# Table of distance to the site's neighbours and change in volume per atom for point defects in crystals that contain antimony

For 7 point defects in crystals that contain antimony, the distance to the site's neighbours and change in volume per atom were calculated with PBEsol using VASP. The results are given in the table below.

| crystal | crystal structure | defect | mean distance to neighbours (Å) | change in volume (%) |
|---|---|---|---|---|
| InSb | zinc blende | 6.25% Hg | 2.7794 | -0.3 |
| NiCuSb2 | P-3m1 | 25% Al | 2.7127 | 4.3 |
| In5Sb2P3 | R3m | 25% Si | 2.6001 | -2.8 |
| Ga2In4Sb3P3 | Pmm2 | Si-doped, cell of 24 atoms | 2.5575 | -2.6 |
| Zr3Ni3Sb4 | I-43d | 12.5% Sn | 2.5209 | 0.2 |
| GaSb | zinc blende | S-doped, cell of 32 atoms | 2.5105 | -0.9 |
| Ga2SbP | P-4m2 | 12.5% Ge | 2.3849 | 0.4 |

The distance to the site's neighbours was largest for InSb with 6.25% Hg (2.7794 Å) and smallest for Ga2SbP with 12.5% Ge (2.3849 Å). The data gave no indication that the distance to the site's neighbours and the change in volume per atom were related.